Below are minimum direct gaps of 17 crystals that contain lead. The values come from PBE0@PBE calculations run in GPAW 26.7.0. All structures were relaxed with r2SCAN before these calculations. Unlike the other columns, mean atomic mass is fixed by the formula.

\begin{tabular}{lrrr}
\hline
crystal & structure & minimum direct gap (eV) & mean atomic mass (u) \\
\hline
Pb2SbBr & P3m1 & 1.3 & 154.02 \\
RbPbI2Br & Pmmm & 3.6 & 125.27 \\
Sn6Pb2Te2Se5S & Pm & 1.9 & 113.05 \\
MgPbTeSe & P3m1 & 3.1 & 109.52 \\
PbBrCl & P4/nmm & 4.5 & 107.52 \\
CdPbS2 & P3m1 & 3.2 & 95.93 \\
PbSbS2Br & C2/m & 2.6 & 94.60 \\
Mg3SnPb2Se6 & C2/m & 1.8 & 89.99 \\
LaPb2BiO6 & R-3 & 3.6 & 85.83 \\
Nb2Pb4O9 & P-3m1 & 4.5 & 77.24 \\
Cs2GePbO4 & C2 & 4.5 & 76.21 \\
ZrSnPb2O6 & P4/mmm & 4.3 & 72.03 \\
Ba2ZrPbO6 & Fm-3m & 4.7 & 66.91 \\
BaZr2PbO6 & Cm & 6.0 & 62.30 \\
BaZr2PbO6 & Fm-3m & 5.4 & 62.30 \\
SrZr2PbO6 & P4/mmm & 5.3 & 57.33 \\
Al2PbB2O7 & R32 & 7.0 & 32.90 \\
\hline
\end{tabular}

The table shows minimum direct gap falling as mean atomic mass rises. Crystals with a higher mean atomic mass mostly have a smaller minimum direct gap. The tendency does not hold for RbPbI2Br and Mg3SnPb2Se6. Despite a higher mean atomic mass (125.27 u against 89.99 u), RbPbI2Br has a larger minimum direct gap, 3.6 eV against 1.8 eV.